# Table of layer spacing, mean nearest-neighbour distance and energy above the bulk for sheets that contain bromine

Calculations with SevenNet-l3i5+D3(BJ) in SevenNet 0.13.0 give the layer spacing, mean nearest-neighbour distance and energy above the bulk of the 6 sheets that contain bromine listed below.

| crystal | form | layer spacing (Å) | mean nearest-neighbour distance (Å) | energy above the bulk (J/m²) |
|---|---|---|---|---|
| MoTe4Br | 2 layers | 6.500 | 2.7818 | 0.40 |
| LiCuBr2 | 4 layers | 4.977 | 2.4804 | 0.35 |
| Zn2PBr | 4 layers | 6.908 | 2.3776 | 0.30 |
| Zr2BrN2Cl | 3 layers | 9.456 | 2.3740 | 0.30 |
| NbS2Br2 | 2 layers | 6.427 | 2.3974 | 0.28 |
| Mg2BrCl3 | 2 layers | 6.045 | 2.5360 | 0.18 |

For these crystals, the energy above the bulk and the mean nearest-neighbour distance appear unrelated. The energy above the bulk ranges from 0.18 J/m² for Mg2BrCl3 to 0.40 J/m² for MoTe4Br.